For 19 crystals that contain tantalum, the volume per atom, formation energy and maximum zone-centre phonon frequency without LO shift were calculated with PET-MAD-S 1.6 using UPET 0.3.1, and the results are given below. The mean atomic mass listed in the table follows from the formula of each crystal rather than from the computed results.

\begin{tabular}{lrrrrr}
\hline
crystal & structure & mean atomic mass (u) & volume per atom (Å³) & formation energy (eV/atom) & max. phonon at Γ, no LO shift (cm⁻¹) \\
\hline
TaNb2VN4 & Pmm2 & 59.2 & 10.3 & -1.3473 & 760.77 \\
TaNb2C3 & P-6m2 & 67.1 & 13.1 & -0.5922 & 693.24 \\
ZrTa2Mo3C6 & P2/m & 67.8 & 11.0 & -0.3670 & 677.05 \\
TaVSi2 & R-3m & 72.0 & 15.5 & -0.0522 & 399.53 \\
TaNb5AsP5 & Cm & 72.9 & 16.2 & -1.0399 & 384.60 \\
TaNbCN & Cm & 75.0 & 11.2 & -0.9249 & 609.70 \\
TaMoC2 & C2/m & 75.2 & 10.8 & -0.3287 & 682.33 \\
HfTaAl4 & F-43m & 77.9 & 16.1 & -0.4038 & 543.01 \\
TaReSi4 & C2/m & 79.9 & 13.5 & -0.3525 & 400.10 \\
TaNbSi2 & Cmmm & 82.5 & 15.8 & -0.2588 & 386.65 \\
Ta5VN6 & P-6 & 86.6 & 11.1 & -1.2595 & 741.52 \\
Ta2Nb2AsP3 & Cm & 89.4 & 16.3 & -0.9737 & 388.92 \\
TaVSnC & Pmm2 & 90.7 & 17.4 & 0.7799 & 699.39 \\
TaNbAsP & Pc & 94.9 & 16.7 & -0.8721 & 355.80 \\
HfTaW2Si4 & Pmmm & 104.9 & 15.5 & -0.0337 & 408.22 \\
TaGe & P6\_3/mmc & 126.8 & 21.6 & 0.3489 & 310.57 \\
Ta2Cl & C2/m & 132.4 & 17.2 & -0.2168 & 244.18 \\
TaMo & Cmmm & 138.4 & 16.8 & -0.0885 & 187.81 \\
BaLu2Ta & P-6m2 & 167.1 & 28.3 & 0.4393 & 143.80 \\
\hline
\end{tabular}

- In general, a larger volume per atom goes with a lower maximum zone-centre phonon frequency without LO shift in this table, although the relation does not hold for every pair.
- An exception to this tendency is TaVSnC: its volume per atom is larger than that of TaVSi2 (17.4 Å³ against 15.5 Å³), yet its maximum zone-centre phonon frequency without LO shift is higher (699.39 cm⁻¹ against 399.53 cm⁻¹).
- A similar volume per atom does not imply a similar maximum zone-centre phonon frequency without LO shift, as seen for TaVSnC (17.4 Å³, 699.39 cm⁻¹) and Ta2Cl (17.2 Å³, 244.18 cm⁻¹).
- The average maximum zone-centre phonon frequency without LO shift differs between the 3 crystals that contain nitrogen (704.00 cm⁻¹) and the rest of the table (431.57 cm⁻¹).
- The maximum zone-centre phonon frequency without LO shift ranges from 143.80 cm⁻¹ for BaLu2Ta to 760.77 cm⁻¹ for TaNb2VN4.

It is not shown by calculations of this type that all of these crystals can be made. Some have so far only been described on paper.